# Table of change in volume per atom and substitution energy for point defects in crystals that contain selenium

In the table, 7 point defects in crystals that contain selenium are listed together with their change in volume per atom and substitution energy, obtained from r2SCAN+D3(BJ) calculations performed in the unnamed code.

| crystal | crystal structure | defect | change in volume (%) | substitution energy (eV) |
|---|---|---|---|---|
| AlSe | P6_3mc | As-doped, cell of 48 atoms | -0.4 | 2.0 |
| Ga3InTeSe3 | P3m1 | Sb-doped, cell of 32 atoms | 0.2 | 1.7 |
| ZrSn3Se8 | P2/m | In-doped, cell of 36 atoms | -1.1 | 0.3 |
| WSe2 | P6_3/mmc | Sn-doped, cell of 24 atoms | 1.8 | 3.3 |
| TiMoSe2S2 | P3m1 | Cl-doped, cell of 24 atoms | 0.2 | -0.6 |
| Ga8Se5S3 | P3m1 | Ge-doped, cell of 48 atoms | 0.4 | 2.1 |
| SnSe2 | CdI2 type | Ca-doped, cell of 27 atoms | -1.7 | -0.9 |

A broad positive relation between substitution energy and change in volume per atom is observed: a higher substitution energy mostly goes with a larger change in volume per atom. Compare As-doped AlSe and Cl-doped TiMoSe2S2: the substitution energy is higher for As-doped AlSe (2.0 eV against -0.6 eV), whereas the change in volume per atom of As-doped AlSe is smaller (-0.4 % against 0.2 %). This does not follow the tendency. Only neutral defects are treated, and atoms added or removed are exchanged with the pure elements.